### Crystals with the cubic perovskite structure compared by density of states near the Fermi level and lattice parameter a

Calculated values of density of states near the Fermi level and lattice parameter a for 10 crystals with the cubic perovskite structure are collected in the table. The calculations used optB86b-vdW in VASP. Only the formula is needed for the mean atomic mass, so this column is not a calculated result.

\begin{tabular}{lrrr}
\hline
crystal & DOS within 0.2 eV of the Fermi level (states/eV per atom) & mean atomic mass (u) & a (Å) \\
\hline
SrGeO3 & 0.09 & 42 & 3.85 \\
CsGaCl3 & 0.18 & 62 & 5.13 \\
CsInCl3 & 0.18 & 71 & 5.39 \\
LiWO3 & 0.20 & 48 & 3.88 \\
NaWO3 & 0.20 & 51 & 3.90 \\
CsTlCl3 & 0.21 & 89 & 5.49 \\
KWO3 & 0.21 & 54 & 3.94 \\
RbWO3 & 0.21 & 63 & 3.98 \\
AgWO3 & 0.23 & 68 & 3.92 \\
AlInO3 & 0.27 & 38 & 3.70 \\
\hline
\end{tabular}

No clear link between the density of states near the Fermi level and the lattice parameter a can be seen here. Of the crystals in the table, AlInO3 has the highest density of states near the Fermi level, 0.27 states/eV per atom, and SrGeO3 the lowest density of states near the Fermi level, 0.09 states/eV per atom.